The values below are calculated, not measured. They give the elastic constant C12, Young's modulus and formation energy of 13 crystals that contain platinum, from MACE-MPA-0 runs in MACE 0.3.16.

```
crystal      structure  C12 (GPa)  Young's modulus (GPa)  formation energy (eV/atom)
CoNi2PtRu4      P4/mmm        201                    332                        0.15
MnNi9Pt2        P4/mmm        164                    241                       -0.07
Ni2Pd2Pt3          R3m        159                    175                        0.02
NiPdPt            P3m1        154                    189                       -0.01
NiCuPt            P3m1        149                    192                       -0.03
CoCu3Pt2          P3m1        138                    188                       -0.05
FeCoPt            P3m1        138                    201                       -0.01
Co2Ni2Pt3Ru       P4mm        121                    267                       -0.03
V3Zn8Pt         P4/mmm        111                    154                       -0.09
PtSb         NiAs type        105                     85                       -0.44
In4Ni3Pt            R3         85                     73                       -0.15
LiAlPtSn         F-43m         85                     26                       -0.52
Zn2PdPtO4         R-3m         81                    115                       -0.90
```

Of all crystals here, CoNi2PtRu4 has the highest formation energy. Its value is 0.15 eV/atom. The lowest formation energy belongs to Zn2PdPtO4, with -0.90 eV/atom. As a rule, the formation energy is higher where the elastic constant C12 is higher. The rule does not always hold. Among the departures from this tendency is MnNi9Pt2. Its elastic constant C12 of 164 GPa exceeds the 138 GPa of FeCoPt, whereas its formation energy (-0.07 eV/atom) is lower than the -0.01 eV/atom found for FeCoPt. The formation energy averages -0.02 eV/atom over the 7 crystals that contain nickel. Over the other crystals it averages -0.34 eV/atom.